### Results for sheets that contain bromine, electron affinity, band gap and mean nearest-neighbour distance

Below you'll find electron affinity, band gap and mean nearest-neighbour distance of 7 sheets that contain bromine, as calculated with r2SCAN+rVV10 in the unnamed plane-wave code.

```
crystal             form  electron affinity (eV)  band gap (eV)  mean nearest-neighbour distance (Å)
LiBiBr2Cl2      3 layers                     4.0          3.036                               2.6770
CrSBr       single layer                     5.4          1.124                               2.4273
CrBr2       single layer                     4.3          0.985                               2.5376
GeSnI2Br2       3 layers                     4.1          1.851                               2.9224
NiBr2           3 layers                     4.9          1.705                               2.5365
HfBrN           3 layers                     3.9          2.516                               2.3259
AlBr3           2 layers                     2.9          4.428                               2.4997
```

There is a tendency for band gap and electron affinity to move in opposite directions: where the band gap is larger, the electron affinity is usually smaller. Compare LiBiBr2Cl2 with HfBrN: LiBiBr2Cl2 has the larger band gap, 3.036 eV against 2.516 eV, while its electron affinity of 4.0 eV is larger than the 3.9 eV of HfBrN. CrSBr has the largest electron affinity here (5.4 eV), and AlBr3 the smallest (2.9 eV).